This table collects calculated elastic constant C11, formation energy, elastic constant C44 and lattice parameter a for 14 crystals of the Cu3Au type. The calculations were carried out in SevenNet 0.13.0 with SevenNet-0.

| crystal | C11 (GPa) | formation energy (eV/atom) | C44 (GPa) | a (Å) |
|---|---|---|---|---|
| NiAg3 | 110 | 0.17 | 30.33 | 4.0168 |
| Fe3Pt | 164 | -0.15 | 73.38 | 3.7399 |
| TiNi3 | 264 | -0.48 | 70.04 | 3.6069 |
| TiAl3 | 121 | -0.47 | 6.34 | 3.9793 |
| Zr3Ga | 119 | -0.32 | 15.13 | 4.3621 |
| ThSn3 | 65 | -0.46 | 21.01 | 4.7596 |
| VZn3 | 149 | -0.04 | 56.22 | 3.8335 |
| TiZn3 | 139 | -0.23 | 22.07 | 3.9275 |
| InAg3 | 93 | -0.05 | 12.81 | 4.2382 |
| MnZn3 | 90 | 0.00 | 23.94 | 3.8084 |
| HfAg3 | 125 | 0.02 | 39.53 | 4.2068 |
| MnAl3 | 94 | -0.20 | 34.43 | 3.8380 |
| Ni3Sn | 227 | -0.20 | 63.59 | 3.7276 |
| ThRh3 | 228 | -0.73 | 36.02 | 4.1398 |

In most cases a higher elastic constant C11 goes with a higher elastic constant C44. TiAl3 goes against this. Its elastic constant C11 is higher than that of MnZn3 (121 GPa against 90 GPa), yet its elastic constant C44 is lower (6.34 GPa against 23.94 GPa). Likewise, TiZn3 has a higher elastic constant C11 than MnAl3 (139 GPa and 94 GPa respectively), but the elastic constant C44 of TiZn3 is lower, with 22.07 GPa against 34.43 GPa. Although the elastic constant C11 of Ni3Sn (227 GPa) is very close to that of ThRh3 (228 GPa), the elastic constant C44 is quite different: 63.59 GPa against 36.02 GPa.